### Calculation of band gap and volume per atom for crystals that contain tellurium

For 7 crystals that contain tellurium, the band gap and volume per atom were calculated with the unnamed code at the r2SCAN level. The results are given in the table.

```
crystal             band gap (eV)  volume per atom (Å³)
RuTeSe (P2_13)              0.562                20.003
Mg5ZnTe6 (P-31m)            0.310                25.918
CaZnTe2 (P-31m)             0.000                28.512
ZnCd3Te2SeS (Cm)            0.981                29.292
Y2BeAs2Te (P-6m2)           1.221                29.611
Cd4Te3Se (Pm)               0.933                33.587
Mg2CdHg2Te5 (Imm2)          1.004                34.742
```

The extremes of the volume per atom are given by Mg2CdHg2Te5 with 34.742 Å³ at the upper end and by RuTeSe with 20.003 Å³ at the lower end. The band gap and the volume per atom are found to rise together in most cases.

RuTeSe goes against this: its band gap is larger than that of CaZnTe2 (0.562 eV against 0.000 eV), yet its volume per atom is smaller (20.003 Å³ against 28.512 Å³). When the crystals are divided according to whether they contain cadmium, mean volumes per atom of 32.540 Å³ (for the 3 that do) and 26.011 Å³ (for the others) are found.